**Elastic constant C12, elastic constant C44 and density across crystals of space group Pm-3m**

Each row is one of 12 crystals of space group Pm-3m, with its elastic constant C12, elastic constant C44 and density as calculated with PET-OMat-S in UPET.

```
crystal    C12 (GPa)  C44 (GPa)  density (g/cm³)
TiCo3C           136       42.1             7.43
CdNi3C           124       46.9             8.71
NbV3C4           120      166.2             6.28
ZnCo3N           109       82.2             8.11
Zr3TaC4          105      154.8             8.34
Zr3VC4           104      149.3             6.38
Zr3NbC4          103      152.2             6.84
Zr4C3N            99      151.1             6.72
YSc3N             63       37.4             3.92
Sc3AlC            42       78.7             3.14
Mg3NCl3           36       50.8             2.68
ZnIn3Se3S         35       21.7             5.97
```

Of all the crystals here, TiCo3C gives the highest elastic constant C12, 136 GPa, and ZnIn3Se3S the lowest elastic constant C12, 35 GPa. Most of the time, the crystal with the higher elastic constant C12 is also the one with the higher density. Take NbV3C4 and Zr3NbC4, though. The elastic constant C12 of NbV3C4 is higher, 120 GPa to 103 GPa, but its density, at 6.28 g/cm³, is lower than the 6.84 g/cm³ of Zr3NbC4. Next, TiCo3C and Zr3TaC4 give us one more exception. Even though TiCo3C has the higher elastic constant C12 (136 GPa, compared with 105 GPa for Zr3TaC4), the density of TiCo3C is lower, at 7.43 g/cm³ against 8.34 g/cm³. The 8 crystals that contain carbon have a mean elastic constant C12 of 104 GPa, and the rest a mean of 61 GPa. There is no simple group trend here. Moving one element down its column of the periodic table, the elastic constant C12 changes direction along the way: Zr3VC4 104 GPa, Zr3NbC4 103 GPa, Zr3TaC4 105 GPa.